**Calculated band gap and lattice parameter c of crystals of space group Pmn2_1 that contain nitrogen**

For 10 crystals of space group Pmn2_1 that contain nitrogen, we collect here the band gap and lattice parameter c as obtained from LDA calculations carried out in CP2K 2026.2.

| crystal | band gap (eV) | c (Å) |
|---|---|---|
| Ga2PN | 0.0 | 5.676 |
| AlGaPN | 0.0 | 5.640 |
| Al2PN | 0.2 | 5.479 |
| InAlN2 | 1.2 | 5.263 |
| ZrTiN | 0.0 | 5.107 |
| In2NCl | 0.9 | 4.980 |
| InBN2 | 1.2 | 4.668 |
| AlBN2 | 4.2 | 4.471 |
| Al2NCl | 0.8 | 4.441 |
| Ga2NCl | 1.7 | 4.374 |

In the sequence Al2NCl 0.8 eV, Ga2NCl 1.7 eV, In2NCl 0.9 eV, where only one element changes down a group, the band gap rises at some steps and falls at others. On the whole, the band gap is smaller where the lattice parameter c is larger, although the trend is not strict.

Among the departures from this tendency is InAlN2. Its lattice parameter c of 5.263 Å exceeds the 4.441 Å of Al2NCl, whereas its band gap (1.2 eV) is larger than the 0.8 eV found for Al2NCl. Likewise, Al2PN has a larger lattice parameter c than ZrTiN (5.479 Å and 5.107 Å, respectively), but the band gap of Al2PN is larger: 0.2 eV, compared with 0.0 eV for ZrTiN. For the 3 entries that contain phosphorus, the mean band gap comes to 0.1 eV. The other entries average 1.4 eV.

Band gaps calculated with LDA are usually smaller than measured ones.